### Calculated maximum atomic spin moment, surface energy and density of states near the Fermi level of films with (10-10) faces

For 8 films with (10-10) faces we have calculated the maximum atomic spin moment, surface energy and density of states near the Fermi level with PBE, using Quantum ESPRESSO, and the results are collected in the following table.

| crystal | crystal structure | film | max. spin moment of an atom (μB) | surface energy (J/m²) | DOS within 0.2 eV of the Fermi level (states/eV per atom) |
|---|---|---|---|---|---|
| CoRu(10-10) | P-3m1 | 6.9 Å | 1.863 | 2.42 | 1.3 |
| Co(10-10) | P6_3/mmc | 4.3 Å | 1.849 | 2.26 | 1.1 |
| CoRh(10-10) | R-3m | 5.3 Å | 2.075 | 2.21 | 1.5 |
| FeNi(10-10) | R-3m | 4.4 Å | 2.879 | 2.21 | 1.2 |
| Ni(10-10) | hcp | 4.3 Å | 0.830 | 1.98 | 2.1 |
| NiPt(10-10) | R-3m | 3.9 Å | 0.994 | 1.89 | 1.9 |
| NiPd(10-10) | R-3m | 4.7 Å | 0.952 | 1.66 | 1.7 |
| MnBi(10-10) | NiAs type | 11.2 Å | 3.709 | 0.65 | 0.5 |

The largest maximum atomic spin moment in the table belongs to MnBi(10-10) (3.709 μB), the smallest to Ni(10-10) (0.830 μB). As a broad tendency, the crystals with the larger maximum atomic spin moment are those with the lower density of states near the Fermi level, but the tendency admits exceptions. One departure from the rule is found in CoRh(10-10), whose maximum atomic spin moment of 2.075 μB is larger than the 1.849 μB of Co(10-10), while its density of states near the Fermi level of 1.5 states/eV per atom is higher than the 1.1 states/eV per atom of Co(10-10). If we separate the 4 crystals that contain nickel from the rest, the mean maximum atomic spin moment is 1.414 μB in the first group and 2.374 μB in the second.